For 8 crystals of three elements, we calculated the Fermi velocities with PBE in Elk, and the results are collected in the table below. For the geometries, we relied on an earlier relaxation with PBEsol. From the formula alone, the mean atomic mass is fixed, so it is not a computed result.

| crystal | structure | mean atomic mass (u) | mean Fermi velocity (×10⁵ m/s) |
|---|---|---|---|
| TiMoC | P3m1 | 51.94 | 2.05 |
| TiCoCu2 | P4mm | 58.47 | 2.64 |
| Zn2CdSn | F-43m | 90.47 | 10.73 |
| VPbN2 | R-3m | 71.54 | 4.65 |
| Zn2HgSn | F-43m | 112.52 | 11.32 |
| VWC2 | P-6m2 | 64.70 | 4.91 |
| Zn2AgSn | F-43m | 89.33 | 11.09 |
| MnCo2Si | Heusler | 50.22 | 5.20 |

At 11.32 ×10⁵ m/s, the Fermi velocity of Zn2HgSn is the highest in the table. That of TiMoC, 2.05 ×10⁵ m/s, is the lowest. Crystals with a higher mean atomic mass tend to have a higher Fermi velocity as well. For TiCoCu2 and MnCo2Si, the trend does not hold: the mean atomic mass is 58.47 u for TiCoCu2 and 50.22 u for MnCo2Si, whereas the Fermi velocity is 2.64 ×10⁵ m/s and 5.20 ×10⁵ m/s, respectively, so the Fermi velocity of TiCoCu2 is lower. Of the crystals in the table, 3 contain zinc. Their mean Fermi velocity is 11.05 ×10⁵ m/s, whereas that of the others is 3.89 ×10⁵ m/s.